Crystals that contain hafnium: volume per atom and formation energy

For 9 crystals that contain hafnium we computed the volume per atom and formation energy with r2SCAN in VASP, and the results are collected in the table. Unlike the other columns, the mean atomic mass needs no calculation. It follows from the formula.

\begin{tabular}{lrrr}
\hline
crystal & mean atomic mass (u) & volume per atom (Å³) & formation energy (eV/atom) \\
\hline
HfSiGe (Fdd2) & 93 & 16.74 & -0.441 \\
HfPbSb2S2 (P4mm) & 116 & 24.57 & -0.608 \\
Hf5TiSi4 (P4/m) & 105 & 17.50 & -0.837 \\
HfTi2W3N6 (P3m1) & 76 & 10.22 & -0.963 \\
Hf3Rh3Si2Ge (P-6) & 108 & 15.77 & -1.054 \\
Hf4Mo2CN5 (P-3m1) & 82 & 11.14 & -1.169 \\
Zr3HfN4 (C2/m) & 64 & 11.93 & -1.996 \\
HfWO4 (P4/mmm) & 71 & 10.27 & -2.666 \\
HfTa3O8 (Pmmm) & 71 & 11.98 & -3.049 \\
\hline
\end{tabular}

Crystals with a higher mean atomic mass tend to have a larger volume per atom as well, though this is not a strict rule. Compare HfTi2W3N6 with Zr3HfN4. Although HfTi2W3N6 has a higher mean atomic mass (76 u versus 64 u), its volume per atom is smaller (10.22 Å³ versus 11.93 Å³). The volume per atom spans the range from 10.22 Å³ for HfTi2W3N6 to 24.57 Å³ for HfPbSb2S2.